This table gives calculated work function and density of states near the Fermi level for 9 films that contain sulfur. The method is HSE06, and the calculations were done in the unnamed plane-wave code. The crystal structures were relaxed beforehand with r2SCAN.

| crystal | crystal structure | film | work function (eV) | DOS within 0.2 eV of the Fermi level (states/eV per atom) |
|---|---|---|---|---|
| Sc3S2(11-20) | R-3m | 3.6 Å | 3.1 | 0.915 |
| Zr2S(11-20) | CdI2 type | 7.0 Å | 3.3 | 0.571 |
| Sr2FeCuSO3(100) | P4/nmm | 3.8 Å | 3.0 | 0.173 |
| CoS(10-10) | NiAs type | 11.4 Å | 5.2 | 0.224 |
| Sc6As2S(010) | C2/m | 5.6 Å | 3.4 | 0.714 |
| InBiS2(100) | P2_1/m | 12.5 Å | 4.6 | 0.096 |
| V5S4(101) | I4/m | 11.8 Å | 3.8 | 0.346 |
| NbS(10-10) | NiAs type | 11.3 Å | 4.0 | 0.431 |
| Cu2PS4(100) | I-42m | 13.3 Å | 6.4 | 0.617 |

At one end of the work function column stands Cu2PS4(100) with 6.4 eV. At the other end stands Sr2FeCuSO3(100) with 3.0 eV. The density of states near the Fermi level does not follow the work function in any consistent way here.